# Single layers and their calculated mean nearest-neighbour distance, work function and maximum atomic spin moment

This table covers 14 single layers. For each crystal it gives the mean nearest-neighbour distance, work function and maximum atomic spin moment. The values come from calculations with PBEsol, run in the unnamed code.

\begin{tabular}{lrrr}
\hline
crystal & mean nearest-neighbour distance (Å) & work function (eV) & max. spin moment of an atom (μB) \\
\hline
CrFeBr4 & 2.5603 & 4.576 & 3.294 \\
VBrO & 2.1296 & 4.933 & 1.469 \\
CoBrCl & 2.4304 & 5.805 & 2.427 \\
GaNiS2Br2 & 2.3515 & 5.497 & 0.051 \\
CuBrCl & 2.2960 & 6.130 & 0.373 \\
ReW2MoSe4S4 & 2.4262 & 3.852 & 0.327 \\
LaCeTe6 & 3.1497 & 4.761 & 0.618 \\
VClO & 2.0783 & 5.210 & 1.466 \\
CoCl2 & 2.3845 & 5.990 & 2.457 \\
LaNdSe6 & 2.8649 & 5.618 & 2.992 \\
VWSe4 & 2.4848 & 5.372 & 0.435 \\
TiPO3 & 1.6783 & 4.538 & 0.596 \\
HfVS4 & 2.4012 & 5.773 & 0.885 \\
TiBr3 & 2.5506 & 4.872 & 0.790 \\
\hline
\end{tabular}

The maximum atomic spin moment does not follow the work function in any clear way here. The work function ranges from 3.852 eV for ReW2MoSe4S4 to 6.130 eV for CuBrCl.